The table below lists the Young's modulus, mean nearest-neighbour distance and bulk modulus of 16 crystals of three elements, all calculated with PET-OMat-S in UPET.

| crystal | Young's modulus (GPa) | mean nearest-neighbour distance (Å) | bulk modulus (GPa) |
|---|---|---|---|
| Sc2GeTe4 (Cccm) | 68 | 2.9187 | 46.12 |
| ZrPdGe (half-Heusler) | 133 | 2.6726 | 124.61 |
| Ta3Nb3Sb2 (R32) | 177 | 2.7366 | 165.18 |
| Co2NiIr (P-6m2) | 267 | 2.5043 | 203.00 |
| Mg2ZnN2 (I4/mmm) | 151 | 1.9756 | 107.46 |
| VGaCo2 (Pm-3m) | 228 | 2.4855 | 173.33 |
| AgAu3Sn4 (P2/m) | 52 | 2.8447 | 68.86 |
| Fe6As2P (P-6) | 145 | 2.2951 | 159.72 |
| Si3Ge2C (P3m1) | 132 | 2.1607 | 88.56 |
| Cu8Se3S5 (P3m1) | 34 | 2.2661 | 79.07 |
| Ni2BC (C2/m) | 191 | 1.7782 | 216.35 |
| MoSi3C4 (P-43m) | 259 | 1.9286 | 194.63 |
| Cd2HgS3 (P3m1) | 48 | 2.5752 | 51.90 |
| Ge2SiN4 (Cc) | 293 | 1.7924 | 205.03 |
| Ga5In3N8 (P3m1) | 202 | 1.9988 | 142.35 |
| Au3PS3 (R3c) | 21 | 2.2500 | 30.81 |

There is a general tendency for the Young's modulus to be higher in crystals whose bulk modulus is higher, with some exceptions. The tendency does not hold for Cu8Se3S5 and Sc2GeTe4. Although the bulk modulus of Cu8Se3S5 is higher (79.07 GPa against 46.12 GPa), its Young's modulus is lower than that of Sc2GeTe4 (34 GPa against 68 GPa).